# Defect formation energy and gap between filled and empty levels in point defects in crystals that contain sodium

Below you find the defect formation energy and gap between filled and empty levels of 10 point defects in crystals that contain sodium. None of these values were measured. They were calculated with r2SCAN in VASP.

```
crystal       crystal structure                                             defect  defect formation energy (eV)  gap between filled and empty levels (eV)
NaTi2BiO6                    R3                       Bi vacancy, cell of 39 atoms                          5.63                                      0.38
Na3InP2O8                  C2/m          O vacancy (site 1 of 3), cell of 41 atoms                          4.86                                      3.65
NaTlO2                     R-3m                       Na vacancy, cell of 27 atoms                          4.44                                      0.00
Na7Al3O8                    P-1         Na vacancy (site 4 of 7), cell of 35 atoms                          4.01                                      0.00
NaMgAs                   P4/nmm                       Mg vacancy, cell of 47 atoms                          3.45                                      0.00
NaLi3S2                   Fd-3m                   S interstitial, cell of 25 atoms                          2.80                                      0.00
Na4Ag4Te2SeS               I4mm                       Te vacancy, cell of 23 atoms                          2.22                                      0.91
NaPSe2                     C2/m         Se vacancy (5-fold site), cell of 31 atoms                          1.95                                      0.23
NaSb                     P2_1/c  Na-on-Sb antisite (site 2 of 2), cell of 32 atoms                          1.55                                      0.47
NaLaZr2O6                  Imm2                La-on-Na antisite, cell of 40 atoms                         -0.22                                      0.00
```

The defect formation energy and the gap between filled and empty levels do not follow each other in any clear way. Knowing one does not tell you the other in this table. Two points about the defects. They carry no charge. Their energies are for atoms exchanged with the pure elements.